**Ionisation energy, band gap and electron affinity of films with (010) faces**

For this exercise I calculated the ionisation energy, band gap and electron affinity of 8 films with (010) faces with MS2, running VASP, and collected the results in the table below. Before these calculations, I relaxed the crystal structures with a different method, PBE.

| crystal | crystal structure | film | ionisation energy (eV) | band gap (eV) | electron affinity (eV) |
|---|---|---|---|---|---|
| Al2GaSbAs2(010) | – | 12 Å, Sb at the surface | 4.8 | 0.80 | 4.03 |
| In3AsP2(010) | Imm2 | 12.8 Å | 5.2 | 1.03 | 4.17 |
| AlGaIn2As4(010) | Cm | 6.3 Å | 5.2 | 0.57 | 4.66 |
| Ge2TeS(010) | Cm | 6.0 Å | 5.1 | 0.83 | 4.28 |
| SiGeO4(010) | P2_12_12 | 4.7 Å | 8.0 | 4.11 | 3.87 |
| Al2GaAs2P(010) | – | 12 Å, P at the surface | 5.5 | 1.33 | 4.15 |
| BiSeCl(010) | Pnma | 8.3 Å | 6.1 | 2.28 | 3.83 |
| Al2GaAs3(010) | – | 12 Å, As at the surface | 5.4 | 1.32 | 4.08 |

As a rule, where the band gap is larger, the electron affinity is smaller. Among the exceptions I count In3AsP2(010) and Al2GaSbAs2(010). Here the crystal with the larger band gap, In3AsP2(010) (1.03 eV against 0.80 eV), has the larger electron affinity (4.17 eV against 4.03 eV). I split the table into the 5 crystals that contain arsenic and the remaining ones. Their mean electron affinities are 4.22 eV and 3.99 eV. Of all entries, AlGaIn2As4(010) has the largest electron affinity, at 4.66 eV, and BiSeCl(010) the smallest, at 3.83 eV.